For 10 molybdenum vacancies I ran PBEsol calculations in GPAW 26.7.0. The table shows the resulting density of states near the Fermi level and defect formation energy.

| crystal | crystal structure | defect | DOS within 0.4 eV of the Fermi level (states/eV per atom) | defect formation energy (eV) |
|---|---|---|---|---|
| MoSiGe | I4mm | Mo vacancy, cell of 26 atoms | 0.2 | 3.18 |
| MoN | P6_3/mmc | Mo vacancy (site 2 of 2), cell of 31 atoms | 0.4 | -0.80 |
| MoB | Cmcm | Mo vacancy, cell of 27 atoms | 0.4 | 2.58 |
| MoSiC2 | P-4m2 | Mo vacancy, cell of 31 atoms | 0.5 | 2.24 |
| CrMoC2 | P-3m1 | Mo vacancy, cell of 35 atoms | 0.5 | 5.50 |
| W2Mo3 | C2/m | Mo vacancy (site 2 of 2), cell of 24 atoms | 0.6 | 3.20 |
| CrMo2N3 | P-6m2 | Mo vacancy, cell of 23 atoms | 0.6 | 0.77 |
| WMo7 | Im-3m | Mo vacancy (next to 8 Mo), cell of 31 atoms | 0.7 | 3.00 |
| MnAl2Mo3 | P4mm | Mo vacancy (next to 5 Al, 1 Mn and 8 Mo), cell of 23 atoms | 0.7 | 2.13 |
| HfMo2 | cubic Laves | Mo vacancy, cell of 23 atoms | 0.8 | 3.16 |

As far as I can tell, the defect formation energy doesn't follow the density of states near the Fermi level here, in either direction. The Mo vacancy in CrMoC2 has the highest defect formation energy in the table at 5.50 eV, and the Mo vacancy in MoN has the lowest defect formation energy at -0.80 eV.

I treated the defects as neutral and took the pure elements as the reference for exchanged atoms.